For each of 13 crystals of the Cu3Au type, we calculated the maximum zone-centre phonon frequency without LO shift, net spin moment per atom and lattice parameter a with PBE, using VASP 6.6.1.

| crystal | max. phonon at Γ, no LO shift (cm⁻¹) | net moment per atom (μB) | a (Å) |
|---|---|---|---|
| FePd3 | 208.4 | 1.1 | 3.888 |
| CrRh3 | 222.5 | 0.3 | 3.791 |
| MnCu3 | 235.8 | 1.0 | 3.706 |
| InNi3 | 240.4 | 0.2 | 3.744 |
| FeCu3 | 241.3 | 0.7 | 3.649 |
| Co3Ag | 243.7 | 1.3 | 3.695 |
| CoCu3 | 245.4 | 0.3 | 3.610 |
| Co3W | 252.6 | 0.2 | 3.594 |
| Ni3Pd | 257.4 | 0.6 | 3.644 |
| Fe3Ge | 273.5 | 1.6 | 3.637 |
| TiCo3 | 282.8 | 0.7 | 3.603 |
| FeCo3 | 290.3 | 1.9 | 3.542 |
| Fe3Si | 335.6 | 1.6 | 3.570 |

Fe3Si has the highest maximum zone-centre phonon frequency without LO shift in the set, at 335.6 cm⁻¹, while the lowest maximum zone-centre phonon frequency without LO shift belongs to FePd3, at 208.4 cm⁻¹. There is a general trend for the lattice parameter a to fall as the maximum zone-centre phonon frequency without LO shift rises, although it does not hold for every crystal. The trend has exceptions. Ni3Pd has a higher maximum zone-centre phonon frequency without LO shift than CoCu3 (257.4 cm⁻¹ against 245.4 cm⁻¹), yet its lattice parameter a, 3.644 Å, is larger than that of CoCu3, 3.610 Å.